**Crystals of space group P4/mmm compared by minimum optical phonon frequency and elastic constant C12**

The following table gives minimum optical phonon frequency and elastic constant C12 for each of 8 crystals of space group P4/mmm, as calculated at the MACE-MPA-0 level in MACE.

```
crystal    min. optical phonon at Γ (cm⁻¹)  C12 (GPa)
Al5CoW2                              -65.8      187.9
NbCo6Mo                              105.9      168.7
AlCu9Pt2                              69.9      123.0
MgAl2PbO6                           -158.9      106.5
Hf2VRh                                75.7      101.5
SrHf2SnO6                           -139.3       89.6
LiAlAg2                               78.5       61.3
Mg4As2Te                             -30.4       22.4
```

Of all entries, MgAl2PbO6 shows the lowest minimum optical phonon frequency, -158.9 cm⁻¹, and NbCo6Mo the highest, 105.9 cm⁻¹. For these crystals, knowing the elastic constant C12 says little about the minimum optical phonon frequency. The phonon frequencies below include a sign convention that is worth keeping in mind. An imaginary frequency is written as a negative number, and it shows that the structure is not stable in this form.